**Crystals that contain manganese: net spin moments per atom**

Below are the net spin moments per atom of 15 crystals that contain manganese. They were calculated with VASP 6.6.1, using PBE+rVV10L. The crystal structures had been relaxed with PBE before these calculations. The mean atomic mass followed from the formula and was not part of the calculated results.

<table>
<tr><th>crystal</th><th>mean atomic mass (u)</th><th>net moment per atom (μB)</th></tr>
<tr><td>MnFeO3 (R-3)</td><td>31.76</td><td>0.20</td></tr>
<tr><td>MnS2 (Fd-3m)</td><td>39.69</td><td>0.98</td></tr>
<tr><td>MnAl9CdMo (P-6m2)</td><td>42.18</td><td>0.09</td></tr>
<tr><td>Mn2PCl (P-6m2)</td><td>44.08</td><td>0.00</td></tr>
<tr><td>Mn2AsCl (P-6m2)</td><td>55.06</td><td>0.00</td></tr>
<tr><td>MnNi (CsCl type)</td><td>56.82</td><td>0.00</td></tr>
<tr><td>Mn3AgN (Pm-3m)</td><td>57.34</td><td>1.99</td></tr>
<tr><td>MnFeAs (P-62m)</td><td>61.90</td><td>1.49</td></tr>
<tr><td>MnGa (P4/mmm)</td><td>62.33</td><td>1.25</td></tr>
<tr><td>Mn9AgIr2N3 (P-3m1)</td><td>68.58</td><td>1.84</td></tr>
<tr><td>Mn3FeRu2As3 (Amm2)</td><td>71.95</td><td>1.36</td></tr>
<tr><td>Mn3IrN (Pm-3m)</td><td>74.21</td><td>1.75</td></tr>
<tr><td>MnRuAs (P-62m)</td><td>76.98</td><td>1.33</td></tr>
<tr><td>Mn2BiCl (P-6m2)</td><td>88.58</td><td>0.00</td></tr>
<tr><td>MnTe (NiAs type)</td><td>91.27</td><td>0.00</td></tr>
</table>

A similar mean atomic mass did not mean a similar net spin moment per atom: MnNi and Mn3AgN had 56.82 u and 57.34 u, yet 0.00 μB and 1.99 μB. No clear relation between mean atomic mass and net spin moment per atom was seen in this table.